**Table: electron affinity, minimum direct gap and ionisation energy of films that contain magnesium**

Here you find 15 films that contain magnesium, each with its electron affinity, minimum direct gap and ionisation energy. These numbers come from LDA calculations run in SIESTA. For the geometry, we used structures that had already been relaxed with r2SCAN.

| crystal | crystal structure | film | electron affinity (eV) | minimum direct gap (eV) | ionisation energy (eV) |
|---|---|---|---|---|---|
| MgHf2O5(001) | Cmcm | 5.2 Å | 2.3 | 3.781 | 5.64 |
| MgS2(11-20) | R-3m | 21.9 Å | 4.3 | 1.027 | 5.17 |
| MgZn4S5(100) | Imm2 | 5.7 Å | 3.5 | 2.803 | 6.24 |
| Mg2SeS(110) | P4/mmm | 13.3 Å | 3.4 | 2.089 | 5.49 |
| MgCd4Te4S(010) | Cm | 4.6 Å | 3.5 | 2.330 | 5.86 |
| MgZn2Cd3O6(10-10) | P31m | 15.2 Å | 5.0 | 0.740 | 5.75 |
| Mg3HgSe2S2(11-20) | P3m1 | 4.1 Å | 3.5 | 2.575 | 6.03 |
| MgSc2GeO6(010) | P2_1/c | 10.6 Å | 3.5 | 3.041 | 6.54 |
| MgHgTe2(11-20) | R3m | 9.2 Å | 4.1 | 1.480 | 5.59 |
| Sr4MgZnN4(100) | Cmmm | 8.1 Å | 2.6 | 0.214 | 2.77 |
| MgZnCd3Te5(11-20) | R3m | 4.5 Å | 3.3 | 2.361 | 5.66 |
| MgZn2Cd2Te5(11-20) | R3m | 6.7 Å | 3.6 | 1.850 | 5.47 |
| MgTe(001) | rock salt | 9.0 Å | 4.8 | 1.054 | 5.22 |
| Mg2TaN3(010) | C2/m | 9.2 Å | 4.1 | 0.560 | 4.65 |
| Mg2Zn2CdTe5(010) | Imm2 | 6.7 Å | 3.6 | 1.930 | 5.57 |

On the whole, a larger minimum direct gap tends to come with a higher ionisation energy. Mg2SeS(110) and MgZn2Cd3O6(10-10) go against this tendency. With a minimum direct gap of 2.089 eV, Mg2SeS(110) is above MgZn2Cd3O6(10-10) (0.740 eV), while the ionisation energy of Mg2SeS(110), 5.49 eV, is lower than that of MgZn2Cd3O6(10-10), 5.75 eV. The minimum direct gap is largest for MgHf2O5(001) (3.781 eV) and smallest for Sr4MgZnN4(100) (0.214 eV).